**On the bulk modulus and minimum direct gap of crystals that contain tin**

We calculated the bulk modulus and minimum direct gap of 9 crystals that contain tin with PBE, running the unnamed code, and the values are set out in the table below. The mean atomic mass was derived from the formula of each crystal rather than from the calculations.

| crystal | bulk modulus (GPa) | mean atomic mass (u) | minimum direct gap (eV) |
|---|---|---|---|
| Si3SnO8 (Pmm2) | 231.5 | 27.58 | 3.1 |
| Si4GeSnN8 (Pm) | 192.2 | 29.70 | 2.7 |
| Ti2Sn3O10 (P4_2/mnm) | 186.4 | 40.79 | 1.7 |
| Mg2HfSnO6 (R3) | 157.1 | 44.18 | 3.7 |
| Ba2TiSnO6 (Amm2) | 116.0 | 53.72 | 2.4 |
| Ge3Sn3P8 (R3) | 43.6 | 58.70 | 0.2 |
| SnPb2Te2Se (P-3m1) | 41.7 | 144.55 | 0.4 |
| CdSnPb4Te6 (P-3m1) | 40.0 | 152.13 | 0.7 |
| SiGeSnO6 (P1) | 30.5 | 35.05 | 3.0 |

As a tendency, the bulk modulus decreased across the table as the mean atomic mass increased. One exception was Ba2TiSnO6: its mean atomic mass was higher than that of SiGeSnO6 (53.72 u against 35.05 u), yet its bulk modulus, 116.0 GPa, was higher than the 30.5 GPa of SiGeSnO6. The highest bulk modulus in the table was that of Si3SnO8, 231.5 GPa, and the lowest was that of SiGeSnO6, 30.5 GPa.